Point defects in crystals that contain gallium and their density of states near the Fermi level, distance to the site's neighbours, substitution energy and change in volume per atom

For each of 6 point defects in crystals that contain gallium, the density of states near the Fermi level, distance to the site's neighbours, substitution energy and change in volume per atom were calculated using LDA as implemented in the unnamed code, and the results are collected in the following table.

```
crystal,crystal structure,defect,DOS within 0.4 eV of the Fermi level (states/eV per atom),mean distance to neighbours (Å),substitution energy (eV),change in volume (%)
Al2Ga4PN5,P3m1,"Zn-doped, cell of 48 atoms",0.04,2.0185,1.96,0.0
Ga3BSbP3,Pmm2,"Si-doped, cell of 32 atoms",0.08,2.2376,0.39,0.1
Ga2BiAs,R3m,"Sn-doped, cell of 52 atoms",0.13,2.5911,0.32,0.5
GaInSbAs,R3m,"Cd-doped, cell of 28 atoms",0.14,2.6732,0.00,0.2
Ti2Ga,P6_3/mmc,"Ge-doped, cell of 36 atoms",0.99,2.7398,-0.65,-0.2
BaGa6Ir,P4/mmm,"La-doped, cell of 32 atoms",0.38,3.3477,-0.63,-1.4
```

The values of density of states near the Fermi level span the interval between 0.04 states/eV per atom, for Zn-doped Al2Ga4PN5, and 0.99 states/eV per atom, for Ge-doped Ti2Ga. Without exception, the order of the crystals by density of states near the Fermi level is the reverse of their order by substitution energy. The defect energies correspond to neutral defects, referenced to the pure elements for any atoms added or removed.